Calculations with PET-OMAD-S in UPET provide the volume per atom, bulk modulus and Debye temperature of the 16 crystals that contain copper shown in the table below. The column of mean atomic mass is obtained from the formula of each crystal rather than from the calculations.

```
crystal,structure,volume per atom (Å³),mean atomic mass (u),bulk modulus (GPa),elastic Debye temperature (K)
Cu3As,Cu3Au type,12.622,66,125.0,285.42
CuIr,Pmmn,12.967,128,237.9,350.51
CuPd3,Cu3Au type,13.809,96,179.9,286.90
Zn3Cu5Au4,P321,14.003,108,150.4,218.08
TiTaCu2,Pmmm,14.063,89,149.3,309.27
Al2Cu,I4/mcm,14.459,39,101.3,384.66
Al3Cu,Cu3Au type,14.707,36,84.6,391.78
HfCu,CsCl type,16.350,121,126.3,212.72
YCuAsP,P4/nmm,17.184,65,103.7,393.31
Cu3PS4,P2_1,17.320,44,78.6,298.43
CuAg2Pb,Pmn2_1,18.178,122,74.9,181.30
CuSe2,Pa-3,18.351,74,76.7,236.23
ZnCu2PbS4,I-42m,20.124,66,69.5,260.41
AlInCu2Se4,I-4,22.657,73,64.6,243.62
Ga2CuAgSe4,P1,23.103,78,59.2,215.54
CuAgI2,P-4m2,29.858,106,39.5,135.29
```

- The bulk modulus is highest for CuIr, at 237.9 GPa, and lowest for CuAgI2, at 39.5 GPa.
- Crystals with a higher bulk modulus tend, on the whole, to have a smaller volume per atom.
- One departure concerns Zn3Cu5Au4 and Cu3As. With a bulk modulus of 150.4 GPa, Zn3Cu5Au4 exceeds Cu3As (125.0 GPa), while its volume per atom, at 14.003 Å³, is larger than that of Cu3As, at 12.622 Å³.
- A mean bulk modulus of 57.9 GPa is found for the 3 crystals that contain silver, as against 119.1 GPa for the rest of the table.